Crystals of three elements, calculated minimum direct gap and volume per atom

For 20 crystals of three elements, the minimum direct gap and volume per atom were calculated with PBEsol in GPAW 26.7.0 and are given in the table. No calculation lies behind the mean atomic mass. The formula fixes it.

| crystal | structure | minimum direct gap (eV) | volume per atom (Å³) | mean atomic mass (u) |
|---|---|---|---|---|
| ZrSi3O8 | C222 | 4.67 | 10.024 | 25.3 |
| Mg2SiO4 | P-3m1 | 4.65 | 10.538 | 20.1 |
| Y2HfO5 | Cmcm | 4.40 | 15.248 | 54.5 |
| SrSnF4 | R-3m | 3.87 | 16.065 | 47.1 |
| ZnSiN2 | Pna2_1 | 3.63 | 10.302 | 30.4 |
| CaMoO4 | I4_1/a | 3.38 | 12.746 | 33.3 |
| PbCO3 | Pnma | 3.30 | 13.265 | 53.4 |
| KBrO4 | I4_1/a | 3.12 | 16.605 | 30.5 |
| Ca2NCl | P-3m1 | 2.18 | 18.744 | 32.4 |
| ZnGa2S4 | P-42m | 1.97 | 20.441 | 47.6 |
| SrHfS3 | P3m1 | 1.60 | 22.753 | 72.5 |
| Si6Ge7Sn | R3 | 1.22 | 22.281 | 56.8 |
| CsCdBr3 | cubic perovskite | 1.13 | 32.868 | 97.0 |
| Zn3HgS4 | Pm | 1.11 | 20.638 | 65.6 |
| ZnCd7S8 | P3m1 | 1.09 | 23.926 | 69.3 |
| GeSnO4 | P-4m2 | 0.88 | 10.593 | 42.6 |
| Cd3Se2S | P3m1 | 0.59 | 26.841 | 87.9 |
| NaLi5Bi2 | P3m1 | 0.56 | 22.410 | 59.5 |
| ZnGa2S4 | Cccm | 0.52 | 19.239 | 47.6 |
| PbTiO3 | R32 | 0.41 | 13.423 | 60.6 |

Volume per atom ranges from 10.024 Å³ for ZrSi3O8 to 32.868 Å³ for CsCdBr3. As a rule, a larger volume per atom goes with a higher mean atomic mass, though not in every case. ZnGa2S4 (P-42m) goes against this: its volume per atom is larger than that of PbTiO3 (20.441 Å³ against 13.423 Å³), yet its mean atomic mass is lower (47.6 u against 60.6 u). Averaged over the 3 crystals that contain cadmium, the volume per atom is 27.878 Å³. For the remaining crystals it is 16.195 Å³.